**Computed surface energy, density of states near the Fermi level and mean nearest-neighbour distance for a set of films with (11-20) faces**

The surface energy, density of states near the Fermi level and mean nearest-neighbour distance in this table belong to 8 films with (11-20) faces and result from calculations with AM05 in SIESTA 5.4.2.

| crystal | crystal structure | film | surface energy (J/m²) | DOS within 0.2 eV of the Fermi level (states/eV per atom) | mean nearest-neighbour distance (Å) |
|---|---|---|---|---|---|
| NiRu2(11-20) | P-3m1 | 5.3 Å | 3.2 | 1.477 | 2.457 |
| AlCoRh(11-20) | P3m1 | 4.0 Å | 2.4 | 1.210 | 2.430 |
| TiRh(11-20) | R-3m | 5.9 Å | 2.1 | 1.044 | 2.532 |
| CaMg(11-20) | R-3m | 3.7 Å | 0.7 | 0.961 | 3.380 |
| InCu2Sb(11-20) | P-6m2 | 6.3 Å | 1.0 | 0.575 | 2.564 |
| Cd2NF(11-20) | R-3m | 3.5 Å | 1.0 | 0.361 | 2.217 |
| Na3N(11-20) | P6/mmm | 8.9 Å | 0.3 | 0.291 | 2.380 |
| LiVO2(11-20) | R-3m | 4.1 Å | 1.5 | 0.227 | 1.922 |

The density of states near the Fermi level ranges from 0.227 states/eV per atom for LiVO2(11-20) up to 1.477 states/eV per atom for NiRu2(11-20). Sort the table by density of states near the Fermi level, and the surface energy mostly increases along with it. CaMg(11-20) does not fit this tendency: its density of states near the Fermi level is higher than that of LiVO2(11-20) (0.961 states/eV per atom against 0.227 states/eV per atom), yet its surface energy is lower, 0.7 J/m² against 1.5 J/m².